**Crystals that contain iron: calculated density of states near the Fermi level, degree of spin polarisation near the Fermi level and net spin moment per atom**

We calculate the density of states near the Fermi level, degree of spin polarisation near the Fermi level and net spin moment per atom of 6 crystals that contain iron with LDA+U in GPAW 26.7.0, and the table below gives the results. Before these calculations, PBEsol relaxes all crystal structures. We add the mean atomic mass from the formula. It is not a result of the calculations.

```
crystal    structure  DOS within 0.2 eV of the Fermi level (states/eV per atom)  degree of spin polarisation (%)  mean atomic mass (u)  net moment per atom (μB)
Ba2FeMoO6      Fm-3m                                                      0.175                               99                  52.2                       0.4
Sr2MnFeO6     P4/mmm                                                      0.207                               10                  38.2                       0.7
MgFeO3           R-3                                                      0.314                              100                  25.6                       0.8
FeRuBi2O6     P4/mmm                                                      0.384                                5                  67.1                       0.6
FeRuBi2O6       C2/m                                                      0.503                               15                  67.1                       0.5
FeO        rock salt                                                      0.540                               99                  35.9                       2.0
```

The net spin moment per atom ranges from 0.4 μB for Ba2FeMoO6 to 2.0 μB for FeO. Sorting the rows by mean atomic mass shows that the net spin moment per atom mostly drops along the way, so a higher mean atomic mass tends to mean a smaller net spin moment per atom. The tendency does not hold for FeRuBi2O6 (P4/mmm) and Ba2FeMoO6. Although FeRuBi2O6 (P4/mmm) has the higher mean atomic mass of the two, 67.1 u against 52.2 u, its net spin moment per atom of 0.6 μB is larger than the 0.4 μB of Ba2FeMoO6.